Crystals that contain gallium: density, mean nearest-neighbour distance and minimum direct gap

The following density, mean nearest-neighbour distance and minimum direct gap values were obtained from VASP 6.6.1 calculations with PBE. The set comprised 14 crystals that contain gallium. The mean atomic mass was not a result of the calculations. It followed from the chemical formula.

\begin{tabular}{lrrrrr}
\hline
crystal & structure & density (g/cm³) & mean atomic mass (u) & mean nearest-neighbour distance (Å) & minimum direct gap (eV) \\
\hline
AlGaBSb3 & C222\_1 & 5.102 & 79 & 2.449 & 0.479 \\
CsGaS2 & C2/c & 3.354 & 67 & 2.665 & 3.070 \\
AlGaSbP & P3m1 & 4.096 & 62 & 2.485 & 0.162 \\
Sr2TaGaO6 & I4/m & 6.840 & 52 & 2.129 & 4.067 \\
GaInCdO4 & R3m & 6.429 & 52 & 2.067 & 0.595 \\
Al2GaInP4 & R3m & 3.392 & 45 & 2.399 & 1.241 \\
Al2GaInN4 & I-4 & 5.051 & 37 & 1.949 & 1.948 \\
Sc2AlGa3N6 & P2/m & 5.552 & 34 & 2.137 & 1.186 \\
Sc3GaN4 & P-6m2 & 4.138 & 33 & 2.117 & 1.206 \\
MgGa2O4 & spinel & 5.002 & 33 & 2.001 & 3.092 \\
YSc2Al2GaN6 & C2 & 4.887 & 32 & 2.099 & 1.806 \\
GaAlN2 & P-6m2 & 4.798 & 31 & 1.917 & 1.686 \\
GaAl3N4 & P3m1 & 3.931 & 26 & 1.914 & 3.181 \\
LiMg6GaO8 & P4/mmm & 3.826 & 22 & 2.042 & 2.897 \\
\hline
\end{tabular}

As a rule, where the mean nearest-neighbour distance was larger, the mean atomic mass was higher too. The trend did not hold for YSc2Al2GaN6 compared with Al2GaInN4. Although YSc2Al2GaN6 had the larger mean nearest-neighbour distance (2.099 Å versus 1.949 Å), its mean atomic mass (32 u) was lower than that of Al2GaInN4 (37 u).